We calculated the elastic constants C11 of 13 crystals of space group Fm-3m at the PET-MAD-S 1.6 level with UPET 0.3.1. The values are listed in the table below. Unlike the other columns, the mean atomic mass is obtained from the formula alone and not from the calculations.

```
crystal     mean atomic mass (u)  C11 (GPa)
AlIr7                      171.6        413
Nb3Mo                       93.7        180
BaSrGe6                     82.6         83
Cs2PtCl6                    74.8         18
Cs2CdPbF6                   69.9        103
Cs2AgAsCl6                  66.1         50
Rb2WCl6                     63.1         18
Cs2NaSbCl6                  62.3         43
Cs2CdPbH6                   59.1         46
Li3Pb                       57.0         34
Cs2NaAlCl6                  52.8         41
Ba2VGaO6                    49.1        265
SrGeF6                      34.3        147
```

The 5 crystals that contain chlorine have a mean elastic constant C11 of 34 GPa, compared with 159 GPa for the remainder. For the crystals considered here, knowing the elastic constant C11 gives little indication of the mean atomic mass.